Calculations with HSE06 in the unnamed plane-wave code yielded the net spin moments per atom of 12 crystals of four elements, which are listed below. The structures entering these calculations had been optimized with PBEsol. The values of the mean atomic mass derive from the formula of each crystal, not from the calculations.

```
crystal              net moment per atom (μB)  mean atomic mass (u)
TiInCo2N (P4/mmm)                       0.800                 58.91
FeRuBi2O6 (P4/mmm)                      0.625                 67.09
TiNi4SiO8 (F-43m)                       0.571                 31.34
Ba2Mn3As2O2 (I-4m2)                     0.545                 69.04
GdY3Al4O12 (Pm)                         0.350                 36.19
PrBi2IO4 (P4/mmm)                       0.243                 93.72
Ti2VWO8 (Cm)                            0.217                 38.21
HfVN2F2 (Pm)                            0.167                 49.24
Ba2CuTeO6 (I4/mmm)                      0.100                 56.18
LiMn2FeO6 (R3)                          0.100                 26.87
HfTi2NbO8 (Cmm2)                        0.083                 41.26
Mg2CuHg3O6 (C2/m)                       0.083                 67.49
```

A comparison of the mean atomic mass with the net spin moment per atom reveals no clear trend for the crystals listed.

It should be kept in mind that not all of these crystals are necessarily synthesisable. The calculations do not address this, and some of the structures are purely hypothetical.